For 8 crystals of four elements, the band gaps given below were calculated with PBE, using GPAW. The column of mean atomic mass depends only on the formula of each crystal, not on the calculations.

| crystal | structure | band gap (eV) | mean atomic mass (u) |
|---|---|---|---|
| KYPt2Bi2 | Pmm2 | 0.000 | 156.02 |
| Ta2SiGe4Pb | P-42m | 0.000 | 110.96 |
| MgSnTeSe | P4/mmm | 0.000 | 87.40 |
| ZrTaCN | P4/mmm | 0.000 | 74.55 |
| GaInAsP | P1 | 0.164 | 72.61 |
| BaCaZr2O6 | Amm2 | 3.380 | 45.59 |
| Mg3ZnCdO5 | P2/m | 2.047 | 33.07 |
| Sc2Al2InN5 | C2/m | 1.216 | 32.87 |

Where the band gap is larger, the mean atomic mass is mostly lower. BaCaZr2O6 departs from this tendency: its band gap is larger than that of Sc2Al2InN5 (3.380 eV against 1.216 eV), yet its mean atomic mass is higher (45.59 u against 32.87 u).